The table lists the band gaps of 11 crystals with the cubic perovskite structure, calculated with G0W0@LDA in ABINIT. Before these calculations, PBEsol relaxes the crystal structures. The mean atomic mass does not come from the calculations. It follows from the formula.

| crystal | band gap (eV) | mean atomic mass (u) |
|---|---|---|
| SrHfO3 | 5.814 | 62.82 |
| CsBaI3 | 5.256 | 130.19 |
| BaZrO3 | 4.842 | 55.31 |
| KTaO3 | 3.586 | 53.61 |
| CaTiO3 | 3.469 | 27.19 |
| SrTiO3 | 3.379 | 36.70 |
| BaTiO3 | 3.133 | 46.64 |
| AgNbO3 | 2.625 | 49.75 |
| CsHgF3 | 2.608 | 78.10 |
| KNbO3 | 2.579 | 36.00 |
| CsSnCl3 | 1.608 | 71.59 |

Knowing the mean atomic mass tells us little about the band gap here.